Listed in the table are the distance to the site's neighbours and maximum gap near the Fermi level of 13 point defects in crystals that contain tellurium, computed with PBEsol using the GPAW 26.7.0 code.

| crystal | crystal structure | defect | mean distance to neighbours (Å) | max. gap near the Fermi level (eV) |
|---|---|---|---|---|
| Ga4Te2SeS | – | 6.25% Ge, sheet | 2.54 | 1.34 |
| PbSb2Te4 | – | In-doped, sheet, cell of 28 atoms | 3.09 | 0.29 |
| BiSbTe3 | – | Hg-doped, sheet, cell of 20 atoms | 3.33 | 0.78 |
| GeTe | R3m | I-doped, cell of 32 atoms | 3.08 | 0.35 |
| GaInTe2 | – | 25% Ge, sheet | 2.75 | 0.31 |
| Zn2HgTe2Se | I-4m2 | Li-doped, cell of 30 atoms | 2.65 | 0.52 |
| ScTeI | – | 25% Sb, sheet | 2.86 | 0.51 |
| Ge2TeS | Cm | C-doped, cell of 36 atoms | 2.70 | 0.21 |
| Sc2Te2Se | – | 12.5% Ge, sheet | 2.55 | 0.40 |
| WTe2 | – | 25% Ta, sheet | 2.77 | 0.55 |
| GeSb2Te3Se | – | I-doped, sheet, cell of 28 atoms | 3.02 | 0.67 |
| MgZn5Te2S4 | P3m1 | 8.33% N | 1.97 | 0.60 |
| ZnTe | zinc blende | Cd-doped, cell of 32 atoms | 2.77 | 1.22 |

The distance to the site's neighbours is largest for Hg-doped BiSbTe3 (3.33 Å) and smallest for MgZn5Te2S4 with 8.33% N (1.97 Å). There is no obvious tendency connecting distance to the site's neighbours and maximum gap near the Fermi level in this table, so one cannot be used to guess the other. GaInTe2 with 25% Ge and Cd-doped ZnTe have nearly the same distance to the site's neighbours, 2.75 Å and 2.77 Å, but clearly different values of maximum gap near the Fermi level: 0.31 eV and 1.22 eV. The 3 crystals that contain sulfur have a mean distance to the site's neighbours of 2.40 Å, while the rest average 2.89 Å.